Density, minimum direct gap, mean nearest-neighbour distance and formation energy of crystals that contain niobium

For 6 crystals that contain niobium, the density, minimum direct gap, mean nearest-neighbour distance and formation energy are given in the following table. The values were obtained from calculations with PBE in GPAW 26.7.0. PBE usually gives volumes slightly larger than measured, and therefore densities that are slightly too low.

| crystal | structure | density (g/cm³) | minimum direct gap (eV) | mean nearest-neighbour distance (Å) | formation energy (eV/atom) |
|---|---|---|---|---|---|
| Cs4NbGaBr12 | R-3m | 3.9 | 0.4 | 2.8077 | -1.417 |
| KNbSe3 | R3m | 4.4 | 0.6 | 2.6462 | -0.801 |
| Nb2S5 | Pbam | 3.0 | 0.4 | 2.2917 | -0.664 |
| NbVS5 | Pmn2_1 | 2.3 | 0.7 | 2.1968 | -0.613 |
| KNbO3 | R3m | 4.5 | 3.5 | 2.0586 | -2.549 |
| Ta3NbO10 | Amm2 | 5.3 | 2.7 | 1.8760 | -2.736 |

The formation energy ranges from -2.736 eV/atom for Ta3NbO10 to -0.613 eV/atom for NbVS5. It can be seen that density and formation energy mostly run in opposite directions: the crystals with a higher density usually have a lower formation energy. Not all crystals follow the trend, as KNbSe3 and Cs4NbGaBr12 show. The density is higher for KNbSe3 (4.4 g/cm³ versus 3.9 g/cm³), but the formation energy of KNbSe3, -0.801 eV/atom, is higher than that of Cs4NbGaBr12, -1.417 eV/atom.